## Crystals of space group Cm and their calculated volume per atom and formation energy

The table below lists the volume per atom and formation energy of 9 crystals of space group Cm, all calculated with PET-OMat-S in UPET.

```
crystal,volume per atom (Å³),formation energy (eV/atom)
Li4SiGeS6,20.37,-0.994
MgZn5S6,20.69,-0.912
Al2GaInN4,12.19,-0.775
Cd2TeS,30.98,-0.518
Cd6Te4SeS,33.37,-0.503
GeSnSb2TeSe4,29.46,-0.229
In6SbAs4P,30.18,-0.201
FeCo3Ni,11.01,0.008
Si7C,17.49,0.141
```

Within this set, knowing the volume per atom of a crystal says little about its formation energy. Calculations of this kind do not show whether all of these crystals can actually be made, and some of them exist only on paper.